### Films that contain hafnium compared by work function and density of states near the Fermi level

Values of work function and density of states near the Fermi level were computed with revPBE in SIESTA for 12 films that contain hafnium. They are listed below. Structural relaxation had been carried out beforehand with PBEsol.

| crystal | crystal structure | film | work function (eV) | DOS within 0.2 eV of the Fermi level (states/eV per atom) |
|---|---|---|---|---|
| Hf3TiN2(010) | Amm2 | 3.7 Å | 3.182 | 0.927 |
| ZrHfTiN3(010) | Imm2 | 6.7 Å | 2.049 | 0.332 |
| HfTa2O6(100) | I4/mmm | 5.3 Å | 2.563 | 0.611 |
| Hf4CN3(11-20) | R-3m | 4.8 Å | 2.954 | 0.539 |
| ZrHfC2(001) | – | 9 Å, Hf at the surface | 3.702 | 0.156 |
| Hf6Al2CN(110) | C2/m | 9.5 Å | 2.705 | 0.820 |
| Hf2NbN3(001) | Immm | 19.0 Å | 2.839 | 0.394 |
| HfWN2(11-20) | P-6m2 | 5.8 Å | 3.621 | 0.645 |
| HfTa2C3(10-10) | P-3m1 | 11.0 Å | 3.950 | 0.282 |
| Hf2TiTaSi4(100) | – | 7 Å, Ta at the surface | 3.571 | 0.609 |
| HfMoN2(11-20) | P-6m2 | 8.8 Å | 3.525 | 0.438 |
| ZrHfN2(11-20) | P-6m2 | 9.4 Å | 3.115 | 0.500 |

Comparing the density of states near the Fermi level with the work function for these crystals gives no clear relation. HfTa2O6(100) and Hf2TiTaSi4(100) have nearly the same density of states near the Fermi level (0.611 states/eV per atom and 0.609 states/eV per atom) but clearly different work functions (2.563 eV and 3.571 eV).